## Table of maximum gap near the Fermi level and defect formation energy: point defects in crystals that contain potassium

For 10 point defects in crystals that contain potassium, maximum gap near the Fermi level and defect formation energy were calculated with PBEsol, using VASP 6.6.1. The table gives the results.

| crystal | crystal structure | defect | max. gap near the Fermi level (eV) | defect formation energy (eV) |
|---|---|---|---|---|
| CsKH2F4 | I422 | Cs-on-K antisite, −1.5% biaxial strain in the (001) plane, cell of 32 atoms | 6.6 | -0.196 |
| RbKSn2O3 | R-3m | K-on-Rb antisite, +1% biaxial strain in the (0001) plane, cell of 28 atoms | 1.0 | -0.030 |
| KBe2BO3F2 | R32 | Li interstitial, cell of 37 atoms | 5.9 | 1.517 |
| KNbO3 | Amm2 | O vacancy (5-fold site), cell of 29 atoms | 1.7 | 5.488 |
| K3NdP2O8 | P2_1/m | O vacancy (site 3 of 6), cell of 27 atoms | 0.9 | 4.619 |
| RbKAl2F8 | Cmmm | Al vacancy, cell of 23 atoms | 5.2 | 16.472 |
| K2HfSb2S6 | P-3 | S interstitial, cell of 34 atoms | 1.5 | 0.713 |
| K3TaNb2O9 | Amm2 | H interstitial, cell of 31 atoms | 1.8 | 0.436 |
| K6MgO4 | P6_3mc | Li interstitial, cell of 45 atoms | 1.8 | 1.151 |
| K4Br3Cl | Im-3m | K vacancy, cell of 31 atoms | 4.2 | 4.101 |

16.472 eV for the Al vacancy in RbKAl2F8 is the highest defect formation energy listed. The lowest is -0.196 eV, for the Cs-on-K antisite in CsKH2F4. Sorting by defect formation energy does not bring out any clear order in maximum gap near the Fermi level.

The defects are neutral. Their energies refer to atoms exchanged with the pure elements.